Films that contain oxygen: electron affinity, minimum direct gap and ionisation energy

Here 10 films that contain oxygen are compared by their electron affinity, minimum direct gap and ionisation energy, each value calculated with PBEsol+D3 as implemented in GPAW. Before these calculations, all structures were relaxed with a different method, PBEsol.

```
crystal	crystal structure	film	electron affinity (eV)	minimum direct gap (eV)	ionisation energy (eV)
SiGeO4(100)	P-42_1m	4.3 Å	5.466	3.233	8.7
SiO2(0001)	P3_221	5.4 Å	4.714	3.649	8.3
SnSiO4(010)	P2_1/c	9.1 Å	5.820	1.821	7.6
BeO(11-20)	wurtzite	8.1 Å	0.458	6.702	7.2
Ga2O3(100)	C2/m	11.9 Å	4.869	2.219	7.1
GaInO3(100)	C2/m	19.1 Å	5.170	1.654	6.8
SnO2(001)	P4_2/mnm	8.0 Å	5.858	0.356	6.2
ZnO(10-10)	–	8 Å, O at the surface	4.875	0.985	5.9
AlInO3(10-10)	P6_3/mmc	8.5 Å	4.481	1.520	5.9
Bi2SeO2(101)	I4/mmm	7.4 Å	2.939	1.761	4.6
```

Of all entries, BeO(11-20) shows the largest minimum direct gap (6.702 eV), while SnO2(001) shows the smallest (0.356 eV). Next, set ionisation energy against minimum direct gap. On the whole, the crystals with a higher ionisation energy are those with a larger minimum direct gap. SnO2(001) runs against this trend. Its ionisation energy is higher than that of Bi2SeO2(101) (6.2 eV against 4.6 eV), yet its minimum direct gap is smaller (0.356 eV against 1.761 eV). For BeO(11-20) the ionisation energy is 7.2 eV, for Ga2O3(100) it is 7.1 eV, nearly equal. Their minimum direct gap, however, is 6.702 eV and 2.219 eV respectively.